**Table of point defects in crystals that contain silicon with distance to the site's neighbours and change in volume per atom**

This table holds distance to the site's neighbours and change in volume per atom of 13 point defects in crystals that contain silicon. None of it is measured. I calculated everything with r2SCAN+SOC in the unnamed code.

| crystal | crystal structure | defect | mean distance to neighbours (Å) | change in volume (%) |
|---|---|---|---|---|
| Ba2SiTe4 | P2_1/m | Sr-doped, cell of 28 atoms | 3.50 | −0.9 |
| HfNi2Si2 | I4/mmm | W-doped, cell of 45 atoms | 2.93 | −1.0 |
| NiSi | P2_13 | Bi-doped, cell of 32 atoms | 2.81 | 7.6 |
| WSiGe | I4mm | 20% In | 2.77 | 4.3 |
| PtSi | Pnma | 25% Ag | 2.74 | 3.4 |
| Pt2Si | P-62m | 8.33% Ni | 2.71 | −1.3 |
| Ta2Si | I4/mcm | Cd-doped, cell of 24 atoms | 2.70 | 2.2 |
| SiGe4Sn | P3m1 | Sb-doped, cell of 24 atoms | 2.69 | 3.6 |
| WSi2 | P6_222 | 5.56% S | 2.64 | 0.9 |
| RuSi | CsCl type | Sb-doped, cell of 32 atoms | 2.61 | 2.5 |
| NiSi2 | fluorite | Pt-doped, cell of 48 atoms | 2.57 | 0.4 |
| Si7C | Pmm2 | Al-doped, cell of 32 atoms | 2.43 | 4.3 |
| TiFe4Si3 | P4/mmm | N-doped, cell of 32 atoms | 2.33 | 1.0 |

Bi-doped NiSi has the largest change in volume per atom in the table, 7.6 %. Pt2Si with 8.33% Ni has the smallest, −1.3 %. There is no obvious link between the distance to the site's neighbours and the change in volume per atom in these data. For PtSi with 25% Ag and Pt2Si with 8.33% Ni the distance to the site's neighbours is almost equal (2.74 Å, 2.71 Å). Their changes in volume per atom differ clearly, 3.4 % and −1.3 %.